## Change in volume per atom and distance to the site's neighbours of point defects in crystals that contain nickel

The table lists the change in volume per atom and distance to the site's neighbours of 19 point defects in crystals that contain nickel. All values were calculated with SevenNet-0 in SevenNet.

\begin{tabular}{lrrrr}
\hline
crystal & crystal structure & defect & change in volume (\%) & mean distance to neighbours (Å) \\
\hline
TiNi4GeO8 & F-43m & 12.5\% N & -1.1 & 1.888 \\
NiSb & NiAs type & 25\% Fe & -0.3 & 2.593 \\
CoNiTe2 & P-3m1 & 5.56\% Sb & -0.3 & 2.641 \\
CoNi3Si4 & Pm & Fe-doped, +2\% biaxial strain in the (100) plane, cell of 32 atoms & 0.0 & 2.481 \\
FeNi3 & I4/mmm & 12.5\% Zn & 0.1 & 2.512 \\
CoNi3B2 & Fmm2 & 16.7\% Fe & 0.3 & 2.481 \\
V6FeNi & Pm-3 & Cr-doped, cell of 32 atoms & 0.4 & 2.623 \\
Al2NiO4 & spinel & Ge-doped, cell of 56 atoms & 0.5 & 1.933 \\
Al4NiRu & R-3m & Pd-doped, cell of 24 atoms & 0.6 & 2.593 \\
NiCu3 & Fm-3m & Mn-doped, cell of 32 atoms & 0.9 & 2.510 \\
AlNi6Cu & P4/mmm & Pd-doped, cell of 32 atoms & 1.1 & 2.554 \\
CoNiPt2Si4 & Pm & Pd-doped, cell of 32 atoms & 1.2 & 2.639 \\
Co2NiCu & Pmm2 & 25\% Pt & 1.4 & 2.554 \\
FeNiPt2 & P4/mmm & Au-doped, cell of 32 atoms & 1.5 & 2.729 \\
Ni & fcc & Mo-doped, cell of 27 atoms & 1.6 & 2.508 \\
KNi2Sb2P2 & Immm & 12.5\% Al & 2.1 & 2.361 \\
Ni2B & I4/mcm & Pt-doped, cell of 24 atoms & 2.8 & 2.557 \\
Al3Ni & Cmmm & 25\% Pd & 3.1 & 2.774 \\
FeCoNi & I4mm & 20\% Zn & 4.2 & 2.545 \\
\hline
\end{tabular}

There is no clear link between the change in volume per atom and the distance to the site's neighbours in these data. The distance to the site's neighbours is largest for Al3Ni with 25% Pd, 2.774 Å, and smallest for TiNi4GeO8 with 12.5% N, 1.888 Å.